Calculated elastic constant C11 and minimum optical phonon frequency for crystals of space group P-6 that contain nitrogen

Here we turn to 11 crystals of space group P-6 that contain nitrogen. Their elastic constant C11 and minimum optical phonon frequency, as calculated with SevenNet-0 in SevenNet, are listed in the table that follows.

| crystal | C11 (GPa) | min. optical phonon at Γ (cm⁻¹) |
|---|---|---|
| Ta5NbN6 | 353.17 | 91.07 |
| Ta2NbN3 | 341.41 | 94.86 |
| TaNbN2 | 335.74 | 95.42 |
| TiTaVN3 | 334.47 | 92.29 |
| TiTa2Nb2MoN6 | 288.00 | 72.40 |
| TaNbVN3 | 284.54 | 77.28 |
| HfTaVN3 | 280.35 | 71.91 |
| ZrTaVN3 | 275.97 | 91.86 |
| Hf3Ge3N8 | 181.65 | 65.69 |
| Ge3Sn3N8 | 177.06 | -61.90 |
| V3Ga3N8 | 139.85 | -68.83 |

The elastic constant C11 is highest for Ta5NbN6, where it reaches 353.17 GPa, and lowest for V3Ga3N8, where it comes to 139.85 GPa. In most cases, a crystal with a higher elastic constant C11 also has a higher minimum optical phonon frequency, though this should be read as a tendency rather than a strict rule.

TiTa2Nb2MoN6 is one case that doesn't fit. Its elastic constant C11 of 288.00 GPa is higher than the 275.97 GPa of ZrTaVN3. Its minimum optical phonon frequency of 72.40 cm⁻¹ is lower than the 91.86 cm⁻¹ of ZrTaVN3. A further exception appears when we compare Ta5NbN6 with TaNbN2. Although Ta5NbN6 has a higher elastic constant C11 than TaNbN2, 353.17 GPa as opposed to 335.74 GPa, its minimum optical phonon frequency is lower, at 91.07 cm⁻¹ compared with 95.42 cm⁻¹.

In the table of phonon frequencies, a negative entry should be read as an imaginary frequency, and an imaginary frequency tells us that the structure is not stable in this form.